The table below gives the change in volume per atom and distance to the site's neighbours of 7 tin-doped crystals, calculated with PBEsol in the unnamed plane-wave code.

| crystal | crystal structure | defect | change in volume (%) | mean distance to neighbours (Å) |
|---|---|---|---|---|
| TaV2 | cubic Laves | Sn-doped, cell of 24 atoms | 0.60 | 2.9958 |
| LaVO4 | P2_1/c | Sn-doped, cell of 24 atoms | 3.20 | 1.9728 |
| TaGa2SbO8 | Cmmm | Sn-doped, cell of 48 atoms | 1.79 | 2.0560 |
| La6MgAl | P4/mmm | Sn-doped, cell of 32 atoms | −0.52 | 3.4827 |
| MgZnO2 | Cm | Sn-doped, cell of 24 atoms | 3.99 | 2.2275 |
| HfNi2Si2 | I4/mmm | Sn-doped, cell of 25 atoms | 3.30 | 2.4478 |
| HgGeSb2 | R3m | Sn-doped, cell of 28 atoms | −0.42 | 2.7592 |

In most cases, a crystal whose distance to the site's neighbours is larger has a smaller change in volume per atom. The trend does not hold for Sn-doped MgZnO2 and Sn-doped LaVO4. Although Sn-doped MgZnO2 has a larger distance to the site's neighbours (2.2275 Å versus 1.9728 Å), its change in volume per atom is larger, at 3.99 % compared with 3.20 %.